## Crystals of space group R-3m that contain sulfur: calculated density and volume per atom

We calculated the density and volume per atom of 11 crystals of space group R-3m that contain sulfur with SCAN in VASP 6.6.1. The table gives the values.

\begin{tabular}{lrr}
\hline
crystal & density (g/cm³) & volume per atom (Å³) \\
\hline
Sc2SeS & 4.4 & 19.027 \\
InAgS2 & 6.0 & 19.793 \\
NaYS2 & 3.3 & 22.392 \\
RbBiS2 & 5.2 & 28.718 \\
Ge2Sn2Se3S & 5.7 & 23.844 \\
Sn2TeS & 5.9 & 27.928 \\
Pb8TeSeS6 & 7.8 & 27.524 \\
Sc2GeS & 4.2 & 19.299 \\
PbSnS2 & 6.4 & 25.379 \\
Ni3Pb2S2 & 8.8 & 17.564 \\
Pb2TeS & 7.9 & 30.066 \\
\hline
\end{tabular}

Within this set, knowing the volume per atom of a crystal said little about its density. To convert the calculated structures into densities, we divided the mean atomic mass (in u) by the volume per atom (in Å³) and multiplied by 1.6605, which gave values in g/cm³. In this set, the density was highest for Ni3Pb2S2, with 8.8 g/cm³, and lowest for NaYS2, with 3.3 g/cm³.